### Calculated band gap, ionisation energy and electron affinity of films with (110) faces

The table lists the band gap, ionisation energy and electron affinity of 9 films with (110) faces, calculated with PBEsol in Quantum ESPRESSO.

| crystal | crystal structure | film | band gap (eV) | ionisation energy (eV) | electron affinity (eV) |
|---|---|---|---|---|---|
| SrS(110) | – | 8 Å, Sr at the surface | 2.280 | 4.212 | 1.9 |
| AlN(110) | rock salt | 17.2 Å | 1.249 | 4.588 | 3.3 |
| KTi2AlO6(110) | Amm2 | 4.3 Å | 3.279 | 6.321 | 3.0 |
| InSb(110) | zinc blende | 4.6 Å | 1.034 | 4.802 | 3.8 |
| ZrSnS4(110) | – | 8 Å, S at the surface | 0.885 | 6.195 | 5.3 |
| Ga2BiSb(110) | – | 9 Å, Bi at the surface | 0.275 | 4.084 | 3.8 |
| In2AsP(110) | – | 9 Å, P at the surface | 0.876 | 5.117 | 4.2 |
| CaCl2(110) | fluorite | 9.4 Å | 4.573 | 6.312 | 1.7 |
| CaH2(110) | fluorite | 11.4 Å | 0.533 | 2.875 | 2.3 |

Crystals with a larger band gap tend to have a higher ionisation energy as well. Against this tendency, the ionisation energy of SrS(110) (4.212 eV) is lower than that of ZrSnS4(110) (6.195 eV), even though the band gap of SrS(110) (2.280 eV) is larger than that of ZrSnS4(110) (0.885 eV). Another exception is given by AlN(110) and In2AsP(110). Although the band gap of AlN(110) is larger than that of In2AsP(110) (1.249 eV against 0.876 eV), the ionisation energy of AlN(110) is lower (4.588 eV against 5.117 eV).